In this table you will find 13 crystals that contain bismuth. I computed their formation energy, effective hole mass, density and mean nearest-neighbour distance with PBE, running VASP.

\begin{tabular}{lrrrr}
\hline
crystal & formation energy (eV/atom) & hole mass (mₑ) & density (g/cm³) & mean nearest-neighbour distance (Å) \\
\hline
Na2BiSbSeS3 (Imm2) & -0.6625 & 0.089 & 4.760 & 2.80 \\
Al5BiSb4 (I-4m2) & -0.1170 & 0.127 & 4.477 & 2.71 \\
LiBeBi (P4/nmm) & -0.0376 & 0.157 & 6.483 & 2.72 \\
Sc2BiN3 (Immm) & -0.8831 & 0.213 & 7.032 & 2.26 \\
Ca8BiSb3O2 (Amm2) & -1.6050 & 0.238 & 4.186 & 2.71 \\
BiSb3Te5Se (Cm) & -0.1693 & 0.264 & 6.310 & 3.00 \\
TiBi2S6 (Fdd2) & -0.3998 & 0.725 & 3.434 & 2.24 \\
AlGaBi2O6 (R-3) & -1.7561 & 1.133 & 8.595 & 2.04 \\
LuAl2BiO6 (R32) & -2.6692 & 1.221 & 8.375 & 1.99 \\
ScBi3O6 (P-3m1) & -1.5935 & 1.621 & 7.710 & 2.30 \\
Li6AgBiO6 (R-3m) & -1.4928 & 1.761 & 4.986 & 2.03 \\
InBiF4 (P2\_1) & -2.1558 & 1.957 & 4.979 & 2.28 \\
BiF3 (Fm-3m) & -2.1709 & 1.957 & 9.135 & 2.50 \\
\hline
\end{tabular}

As a rough rule, the larger the effective hole mass, the lower the formation energy, with some exceptions. Not every pair fits. For Li6AgBiO6 and AlGaBi2O6 the effective hole mass is 1.761 mₑ and 1.133 mₑ, the formation energy -1.4928 eV/atom and -1.7561 eV/atom, so Li6AgBiO6 has the higher formation energy in spite of its larger effective hole mass. If I average the effective hole mass over the 4 crystals that contain antimony, I get 0.179 mₑ. For the rest the mean is 1.194 mₑ.